# Band gaps of crystals of space group R-3

For 8 crystals of space group R-3 the table gives band gaps. The numbers were calculated with r2SCAN, run in VASP 6.6.1. The crystal structures were relaxed beforehand with PBE, a different method from the one used here. The mean atomic mass is not a calculated result. It follows directly from the formula.

\begin{tabular}{lrr}
\hline
crystal & band gap (eV) & mean atomic mass (u) \\
\hline
Al6WO12 & 3.42 & 28.3 \\
AlGaO3 & 4.48 & 28.9 \\
FeNiO3 & 0.00 & 32.5 \\
AlGaS3 & 1.95 & 38.6 \\
In6WO12 & 2.37 & 56.0 \\
La2ZnNiS6 & 0.00 & 59.4 \\
AlGaSe3 & 0.31 & 66.7 \\
WTeSe6 & 0.00 & 98.2 \\
\hline
\end{tabular}

Swap one element for the next one down the group and the band gap goes down: AlGaO3 4.48 eV, AlGaS3 1.95 eV, AlGaSe3 0.31 eV. Band gap and mean atomic mass roughly move against each other: where the band gap is larger, the mean atomic mass is mostly lower. In6WO12 breaks this: its band gap is larger than that of FeNiO3, 2.37 eV against 0.00 eV, yet its mean atomic mass is higher, 56.0 u against 32.5 u. For the 4 crystals that contain oxygen, the mean band gap comes to 2.57 eV. The others average 0.56 eV.